Table of maximum atomic spin moment and maximum gap near the Fermi level for lithium interstitials

Calculated with PBEsol in Quantum ESPRESSO: maximum atomic spin moment and maximum gap near the Fermi level for 9 lithium interstitials.

```
crystal	crystal structure	defect	max. spin moment of an atom (μB)	max. gap near the Fermi level (eV)
BaF2	fluorite	Li interstitial, cell of 25 atoms	0.031	5.9
LiF	rock salt	Li interstitial, cell of 33 atoms	0.032	7.5
TiPbBi2O6	R3	Li interstitial, cell of 31 atoms	0.059	0.8
ZrHfO4	I4_1/a	Li interstitial, cell of 25 atoms	0.080	3.5
CaH2CClO3	C2/m	Li interstitial, cell of 33 atoms	0.089	3.1
CO2	P4_12_12	Li interstitial, cell of 25 atoms	0.140	3.1
LiO	P6_3/mmc	Li interstitial, cell of 33 atoms	0.334	1.0
HfTi2VO8	P2/m	Li interstitial, cell of 25 atoms	1.083	1.3
MnO	R-3m	Li interstitial, cell of 29 atoms	3.770	0.6
```

On the whole, maximum gap near the Fermi level runs against maximum atomic spin moment: the larger the maximum atomic spin moment, the smaller the maximum gap near the Fermi level, with exceptions. The Li interstitial in CO2 and the Li interstitial in TiPbBi2O6 go against this: the Li interstitial in CO2 has the larger maximum atomic spin moment (0.140 μB against 0.059 μB) but the larger maximum gap near the Fermi level (3.1 eV against 0.8 eV). Of all entries, the Li interstitial in LiF has the largest maximum gap near the Fermi level, 7.5 eV, and the Li interstitial in MnO the smallest maximum gap near the Fermi level, 0.6 eV.